Ionisation energy, mean nearest-neighbour distance and electron affinity of films that contain sulfur

Using GPAW at the r2SCAN level, we calculated the ionisation energy, mean nearest-neighbour distance and electron affinity of 8 films that contain sulfur. The values are listed below.

| crystal | crystal structure | film | ionisation energy (eV) | mean nearest-neighbour distance (Å) | electron affinity (eV) |
|---|---|---|---|---|---|
| Rb2S(111) | antifluorite | 13.6 Å | 2.99 | 3.36 | 0.768 |
| SrS(110) | rock salt | 12.7 Å | 4.28 | 2.94 | 1.690 |
| Na2S(111) | antifluorite | 15.1 Å | 4.18 | 2.81 | 1.191 |
| KCrS2(11-20) | R-3m | 7.2 Å | 3.78 | 2.53 | 3.200 |
| Cd2SeS(100) | Pmn2_1 | 4.2 Å | 6.08 | 2.49 | 3.717 |
| MgCdSeS(11-20) | P3m1 | 6.3 Å | 6.38 | 2.46 | 3.500 |
| MgS(10-10) | wurtzite | 3.5 Å | 6.61 | 2.36 | 2.375 |
| PtS(101) | P4_2/mmc | 12.1 Å | 5.60 | 2.28 | 4.907 |

There is a general tendency for the mean nearest-neighbour distance to fall as the electron affinity rises: a larger electron affinity mostly goes with a smaller mean nearest-neighbour distance. Cd2SeS(100) and MgS(10-10) go against this tendency. The electron affinity is larger for Cd2SeS(100) (3.717 eV) than for MgS(10-10) (2.375 eV), whereas the mean nearest-neighbour distance of Cd2SeS(100), 2.49 Å, is larger than that of MgS(10-10), 2.36 Å. Rb2S(111) has the largest mean nearest-neighbour distance in the table, at 3.36 Å, whereas the smallest mean nearest-neighbour distance belongs to PtS(101), at 2.28 Å.